### Crystals that contain copper, calculated mean nearest-neighbour distance and minimum direct gap

For 6 crystals that contain copper we calculated the mean nearest-neighbour distance and minimum direct gap with AM05 in Quantum ESPRESSO. The values are set out in the following table. Mean atomic masses are taken from the formulae rather than from the calculations.

| crystal | structure | mean nearest-neighbour distance (Å) | minimum direct gap (eV) | mean atomic mass (u) |
|---|---|---|---|---|
| BaCu2S2 | I4/mmm | 2.53 | 0.356 | 65.7 |
| SrCu2S2 | I4/mmm | 2.51 | 0.993 | 55.8 |
| CaCu2S2 | I4/mmm | 2.49 | 0.967 | 46.3 |
| SrCuSeF | P4/nmm | 2.48 | 1.285 | 62.3 |
| AlCuO2 | R-3m | 2.02 | 0.932 | 30.6 |
| InCuO2 | P6_3/mmc | 1.91 | 0.746 | 52.6 |

The mean atomic mass and the minimum direct gap do not appear to be related in any consistent way here. At the top of the range for minimum direct gap is SrCuSeF, with 1.285 eV. At the bottom is BaCu2S2, with 0.356 eV.